**Calculated gap between filled and empty levels and substitution energy for copper-doped crystals that contain silicon**

I ran PBE calculations in Quantum ESPRESSO for 6 copper-doped crystals that contain silicon. The table gives their gap between filled and empty levels and substitution energy.

| crystal | crystal structure | defect | gap between filled and empty levels (eV) | substitution energy (eV) |
|---|---|---|---|---|
| MgHfSi2O7 | C2 | Cu-doped, cell of 44 atoms | 0.879 | 5.262 |
| Mg4SiGeO8 | Ima2 | Cu-doped, cell of 28 atoms | 0.226 | 5.036 |
| Zn2SiO4 | I-42d | Cu-doped, cell of 28 atoms | 0.371 | 2.496 |
| Zn2SiSnO6 | R3 | Cu-doped, cell of 40 atoms | 0.000 | 2.426 |
| ZrPtSi | Pnma | Cu-doped, cell of 24 atoms | 0.000 | 1.568 |
| RuSi | P2_13 | Cu-doped, cell of 64 atoms | 0.000 | 1.137 |

Crystals with a higher substitution energy mostly have a larger gap between filled and empty levels as well. It is a tendency, not a strict rule. Compare Cu-doped Mg4SiGeO8 with Cu-doped Zn2SiO4. Cu-doped Mg4SiGeO8 has the higher substitution energy of the two, 5.036 eV against 2.496 eV. Its gap between filled and empty levels is still smaller, 0.226 eV against 0.371 eV.

All defects here are neutral, and the energies assume atoms are exchanged with the pure elements.